### Crystals of three elements: calculated degrees of spin polarisation near the Fermi level

For 14 crystals of three elements I computed the degrees of spin polarisation near the Fermi level with PBE. The calculations were carried out in GPAW 26.7.0, and the table summarizes the results. All calculations start from structures that I relaxed previously with PBEsol. Unlike the other columns, the mean atomic mass is not a result of the calculations but is fixed by the formula.

```
crystal    structure  mean atomic mass (u)  degree of spin polarisation (%)
FeBiBr        Pmn2_1                114.91                               48
Co2NiAg         P3m1                 71.11                               68
TaMnGa2         Cmmm                 93.83                                8
Co2NiRu         Cmmm                 69.41                               18
CoRuSi2         P2_1                 54.04                               12
CoPb3S4         Cmmm                101.10                               73
FeCoPd          Imm2                 73.73                               73
K2MoCl6        Fm-3m                 42.98                              100
TiMnGa2         Cmmm                 60.56                                4
Mn2PBr          P3m1                 55.19                               64
NbCrPb         P-62m                117.37                               14
AlFe3Ge        Pm-3m                 53.43                               64
ZnCrSi            C2                 48.49                                7
Fe3Pt2Re3       Amm2                139.54                               45
```

The mean atomic masses and degrees of spin polarisation near the Fermi level in the table do not vary together in any evident manner. I find the highest degree of spin polarisation near the Fermi level for K2MoCl6 (100 %) and the lowest degree of spin polarisation near the Fermi level for TiMnGa2 (4 %).